For 15 films with (010) faces, the minimum direct gap and surface energy were calculated with r2SCAN, using VASP 6.6.1, and are collected in the table below.

```
crystal         crystal structure    film  minimum direct gap (eV)  surface energy (J/m²)
AlGa4As5(010)                  Cm   4.0 Å                    2.117                  0.594
MgZn2Se3(010)                Imm2  12.2 Å                    2.553                  0.418
SnPb4S5(010)                 Immm   8.7 Å                    1.015                  0.284
Al2BAs3(010)                 Imm2  11.4 Å                    1.174                  1.086
AlB2N3(010)                    Cc   8.0 Å                    3.086                  2.421
In3BiS6(010)               P2_1/m   5.8 Å                    0.949                  0.649
NaHS(010)                  P2_1/m   9.0 Å                    3.884                  0.316
SrCaZn4P4(010)               C2/m   8.0 Å                    1.697                  0.793
Al2AsN(010)                    Cm   3.6 Å                    2.767                  0.370
Mg2ZnHgO4(010)               Amm2  12.0 Å                    0.893                  0.809
Cd5Se2S3(010)                  Cm   4.2 Å                    2.407                  0.350
CdBiS2Br(010)                C2/m   8.0 Å                    2.343                  0.345
Cu2GeS3(010)                   Cc  16.7 Å                    0.697                  0.484
Sr3As4(010)                  Fdd2  13.3 Å                    0.935                  0.551
ThTi2O6(010)                 C2/m   5.7 Å                    3.383                  1.141
```

In this table, the surface energy and the minimum direct gap show no clear relation to each other.